### Calculated maximum atomic spin moment, maximum shift of a host atom and defect formation energy: point defects in crystals that contain niobium

For each of 7 point defects in crystals that contain niobium, the table gives maximum atomic spin moment, maximum shift of a host atom and defect formation energy. These are PBEsol results obtained with the unnamed code.

```
crystal    crystal structure                                             defect  max. spin moment of an atom (μB)  max. shift of a host atom (Å)  defect formation energy (eV)
NbVO5                     Cc                        V vacancy, cell of 27 atoms                              1.22                           0.90                          15.4
YNbO4                   P2/c                        Y vacancy, cell of 23 atoms                              0.46                           0.32                          14.8
Cs3NbO8                I-42m        Cs vacancy (12-fold site), cell of 47 atoms                              0.07                           0.31                           3.8
Nb3ReSe8                   –  Se vacancy (site 2 of 4), sheet, cell of 35 atoms                              0.00                           0.17                           2.6
Li2TaNbO6                 R3         Li vacancy (site 1 of 2), cell of 39 atoms                              0.11                           0.15                           5.2
Ba2LaNbO6               I4/m                Ba-on-La antisite, cell of 40 atoms                              0.13                           0.13                           4.6
Nb4VS8              P6_3/mmc         Nb vacancy (site 2 of 2), cell of 25 atoms                              1.22                           0.11                           5.4
```

Maximum atomic spin moment and defect formation energy tend to rise together: where maximum atomic spin moment is larger, defect formation energy is mostly higher. The Ba-on-La antisite in Ba2LaNbO6 and the Li vacancy in Li2TaNbO6 depart from this. The maximum atomic spin moment of the Ba-on-La antisite in Ba2LaNbO6 is larger (0.13 μB against 0.11 μB), but its defect formation energy is lower (4.6 eV against 5.2 eV). The defects are neutral. Energies refer to atoms exchanged with the pure elements.